# Computed values for crystals of space group I4/m: net spin moment per atom, formation energy and volume per atom

Using SIESTA with PBE, the net spin moment per atom, formation energy and volume per atom were calculated for 9 crystals of space group I4/m, and the results are gathered in the table.

| crystal | net moment per atom (μB) | formation energy (eV/atom) | volume per atom (Å³) |
|---|---|---|---|
| RuSnPb2O6 | 0.2 | −1.136 | 13.66 |
| Na4RhO4 | 0.3 | −1.263 | 13.96 |
| Na4IrO4 | 0.3 | −1.319 | 13.96 |
| Na4RuO4 | 0.2 | −1.334 | 13.83 |
| Ca2RuSnO6 | 0.2 | −1.975 | 12.60 |
| Sr2RuSnO6 | 0.2 | −2.015 | 13.30 |
| VO2 | 0.3 | −2.472 | 12.08 |
| Sr2ZrRuO6 | 0.2 | −2.674 | 13.35 |
| Sr2HfRuO6 | 0.2 | −2.764 | 13.17 |

A close match in volume per atom does not guarantee a similar formation energy. For Sr2RuSnO6 and Sr2ZrRuO6, the volume per atom is 13.30 Å³ and 13.35 Å³, while the formation energy is −2.015 eV/atom and −2.674 eV/atom. There is a general trend for the formation energy to be higher where the volume per atom is larger. Still, there are departures from the trend, such as Sr2ZrRuO6 and Ca2RuSnO6. Here Sr2ZrRuO6 has the larger volume per atom, at 13.35 Å³ against 12.60 Å³, while its formation energy is lower, at −2.674 eV/atom against −1.975 eV/atom. On average, the volume per atom comes to 13.92 Å³ for the 3 crystals that contain sodium and to 13.03 Å³ for the others.

As with any such study, the calculations do not show which of these crystals can be made, and some of them have only ever existed on paper.